Table of bulk modulus, formation energy, estimated Vickers hardness and elastic constant C33 for crystals that contain aluminium

Each of the 13 crystals that contain aluminium in the table has its bulk modulus, formation energy, estimated Vickers hardness and elastic constant C33 from a calculation with PET-OMat-S, run in UPET.

| crystal | bulk modulus (GPa) | formation energy (eV/atom) | estimated Vickers hardness (GPa) | C33 (GPa) |
|---|---|---|---|---|
| AlGa2In3Sb6 (P31m) | 39.8 | −0.105 | 3 | 82.7 |
| Al4In4Sb5As3 (P3m1) | 46.2 | −0.157 | 3 | 91.5 |
| AlIn3SbAs3 (R3m) | 46.8 | −0.202 | 4 | 95.0 |
| Al6InSb7 (R3m) | 46.4 | −0.133 | 4 | 92.5 |
| Al3Ga4Sb7 (R3m) | 47.1 | −0.144 | 4 | 96.1 |
| GaAlSb2 (R3m) | 47.9 | −0.143 | 4 | 97.7 |
| AlGa5Sb3P3 (R3) | 55.8 | −0.202 | 4 | 124.6 |
| AlInAs2 (P-4m2) | 57.0 | −0.343 | 5 | 83.5 |
| AlIn7P8 (P-42m) | 61.3 | −0.279 | 5 | 90.2 |
| Al5InP6 (P3m1) | 76.7 | −0.543 | 6 | 159.6 |
| AlIn5N6 (P31m) | 130.6 | −0.198 | 10 | 235.2 |
| AlGa2PN2 (I-4m2) | 127.8 | −0.584 | 11 | 169.5 |
| Al2Ga3InN6 (R3) | 165.0 | −0.718 | 15 | 321.7 |

In general, the elastic constant C33 is higher where the bulk modulus is higher, though not in every case. AlInAs2 and AlIn3SbAs3 go against the tendency. With 57.0 GPa against 46.8 GPa, the bulk modulus of AlInAs2 is higher, while its elastic constant C33, 83.5 GPa, is lower than that of AlIn3SbAs3, 95.0 GPa. AlIn7P8 and Al3Ga4Sb7 also break the trend. The bulk modulus of AlIn7P8 is higher (61.3 GPa vs. 47.1 GPa), but its elastic constant C33 is lower (90.2 GPa vs. 96.1 GPa). A mean elastic constant C33 of 242.1 GPa holds for the 3 crystals that contain nitrogen, against 101.3 GPa for the rest. Al2Ga3InN6 has the highest elastic constant C33 in the table, 321.7 GPa, and AlGa2In3Sb6 has the lowest, at 82.7 GPa.